Computed band gap and effective electron mass for a set of crystals that contain barium

We report the band gap and effective electron mass of 6 crystals that contain barium. Every value results from a calculation with PBEsol in SIESTA. A preceding relaxation with PBE provides the crystal structures used here. Calculations of this kind leave open whether each of these crystals can be synthesised. Some of them exist only as computed structures.

| crystal | structure | band gap (eV) | electron mass (mₑ) |
|---|---|---|---|
| BaSn2PbO6 | P4/mmm | 0.374 | 0.17 |
| BaCaZr2O6 | P4/mmm | 3.066 | 0.49 |
| BaTiO3 | cubic perovskite | 1.664 | 0.57 |
| Ba4ZrHf2TiO12 | I4mm | 2.559 | 0.68 |
| BaCdSn2O6 | R3 | 1.131 | 0.20 |
| Ba3ZrSn2O9 | P4/mmm | 0.936 | 0.22 |

The band gap and the effective electron mass follow a common trend: where the band gap is larger, the effective electron mass is usually larger too. One exception is BaCaZr2O6: its band gap is larger than that of BaTiO3 (3.066 eV against 1.664 eV), yet its effective electron mass is smaller (0.49 mₑ against 0.57 mₑ).